# Computed values for sulfur-doped crystals: change in volume per atom, gap between filled and empty levels and distance to the site's neighbours

We look at 18 sulfur-doped crystals in this table. The columns hold the change in volume per atom, gap between filled and empty levels and distance to the site's neighbours. Every value was calculated with the unnamed code using HSE06.

<table>
<tr><th>crystal</th><th>crystal structure</th><th>defect</th><th>change in volume (%)</th><th>gap between filled and empty levels (eV)</th><th>mean distance to neighbours (Å)</th></tr>
<tr><td>CaSiO3</td><td>cubic perovskite</td><td>S-doped, cell of 40 atoms</td><td>4.6</td><td>4.32</td><td>2.0946</td></tr>
<tr><td>LaVO4</td><td>P2_1/c</td><td>S-doped, cell of 24 atoms</td><td>4.3</td><td>4.08</td><td>2.0982</td></tr>
<tr><td>Ba2SnO4</td><td>I4/mmm</td><td>S-doped, cell of 35 atoms</td><td>4.3</td><td>3.91</td><td>2.4091</td></tr>
<tr><td>Sr2TaAlO6</td><td>Fm-3m</td><td>S-doped, cell of 40 atoms</td><td>4.1</td><td>4.60</td><td>2.2586</td></tr>
<tr><td>LiTaO3</td><td>R3c</td><td>S-doped, cell of 40 atoms</td><td>3.7</td><td>3.63</td><td>2.3462</td></tr>
<tr><td>TiBi2O5</td><td>Cmc2_1</td><td>S-doped, cell of 32 atoms</td><td>3.6</td><td>3.60</td><td>2.2463</td></tr>
<tr><td>Mg2BiAsO6</td><td>Cmcm</td><td>S-doped, cell of 40 atoms</td><td>3.5</td><td>4.12</td><td>2.4786</td></tr>
<tr><td>CaV2O5</td><td>Pmmn</td><td>S-doped, cell of 32 atoms</td><td>3.1</td><td>2.68</td><td>2.0652</td></tr>
<tr><td>GaAgO2</td><td>Pna2_1</td><td>S-doped, cell of 32 atoms</td><td>3.0</td><td>1.41</td><td>2.2575</td></tr>
<tr><td>Sr3MoO6</td><td>P2_1/c</td><td>S-doped, cell of 40 atoms</td><td>2.5</td><td>3.11</td><td>2.5241</td></tr>
<tr><td>AuO</td><td>P2_1/c</td><td>S-doped, cell of 32 atoms</td><td>2.3</td><td>0.98</td><td>2.2514</td></tr>
<tr><td>Sc2Ge2O7</td><td>C2/m</td><td>S-doped, cell of 33 atoms</td><td>2.1</td><td>5.24</td><td>2.1070</td></tr>
<tr><td>CaTa4O11</td><td>P6_322</td><td>S-doped, cell of 32 atoms</td><td>2.0</td><td>3.66</td><td>2.4463</td></tr>
<tr><td>SiC</td><td>zinc blende</td><td>S-doped, cell of 54 atoms</td><td>1.7</td><td>0.21</td><td>2.1975</td></tr>
<tr><td>Si</td><td>Cmcm</td><td>S-doped, cell of 60 atoms</td><td>0.1</td><td>0.08</td><td>2.4475</td></tr>
<tr><td>GaCdSbSe</td><td>R3m</td><td>S-doped, cell of 52 atoms</td><td>−0.5</td><td>0.00</td><td>2.5643</td></tr>
<tr><td>PbSe2</td><td>I4/mcm</td><td>S-doped, cell of 24 atoms</td><td>−0.8</td><td>0.27</td><td>2.2329</td></tr>
<tr><td>InCuTe2</td><td>I-42d</td><td>S-doped, cell of 32 atoms</td><td>−2.1</td><td>0.99</td><td>2.4543</td></tr>
</table>

Start with the extremes. S-doped Sc2Ge2O7 has the largest gap between filled and empty levels in the table, at 5.24 eV. S-doped GaCdSbSe has the smallest, at 0.00 eV. The change in volume per atom and the gap between filled and empty levels tend to rise together in this table. A crystal with a larger change in volume per atom will most often have a larger gap between filled and empty levels. A few may break the pattern.

Here is a case that breaks the rule. S-doped LiTaO3 has a change in volume per atom of 3.7 %, S-doped Sc2Ge2O7 one of 2.1 %. So the change in volume per atom is larger for S-doped LiTaO3. Its gap between filled and empty levels is 3.63 eV, though, and that is smaller than 5.24 eV for S-doped Sc2Ge2O7. Another exception is S-doped CaV2O5 compared with S-doped CaTa4O11. The change in volume per atom of S-doped CaV2O5 is larger (3.1 % vs. 2.0 %). Its gap between filled and empty levels, however, is smaller (2.68 eV vs. 3.66 eV). In this table, 13 crystals contain oxygen. Their mean gap between filled and empty levels is 3.49 eV. The remaining crystals average 0.31 eV.